The table lists maximum zone-centre phonon frequency without LO shift and minimum optical phonon frequency for 15 elemental crystals. All values were obtained from SevenNet-l3i5 calculations in SevenNet.

| crystal | structure | max. phonon at Γ, no LO shift (cm⁻¹) | min. optical phonon at Γ (cm⁻¹) |
|---|---|---|---|
| Au | hcp | 107 | 28.83 |
| Ti | P6/mmm | 119 | 30.61 |
| Sn | I4_1/amd | 106 | 44.18 |
| Zr | P6/mmm | 163 | 60.52 |
| Nb | hcp | 190 | 62.62 |
| Ag | hcp | 150 | 63.50 |
| Re | hcp | 197 | 79.71 |
| Pd | hcp | 191 | 83.56 |
| Li | hcp | 269 | 92.16 |
| Cu | hcp | 269 | 99.31 |
| Mg | hcp | 213 | 109.60 |
| Si | P6_3/mmc | 417 | 124.51 |
| Co | hcp | 235 | 128.21 |
| Ni | hcp | 293 | 141.85 |
| C | P6_3/mmc | 1413 | 508.67 |

We find the lowest maximum zone-centre phonon frequency without LO shift for Sn, 106 cm⁻¹, and the highest for C, 1413 cm⁻¹. Crystals with a higher minimum optical phonon frequency tend to have a higher maximum zone-centre phonon frequency without LO shift as well. An exception is Mg, whose minimum optical phonon frequency of 109.60 cm⁻¹ exceeds that of Li (92.16 cm⁻¹), yet whose maximum zone-centre phonon frequency without LO shift (213 cm⁻¹) is lower than that of Li (269 cm⁻¹).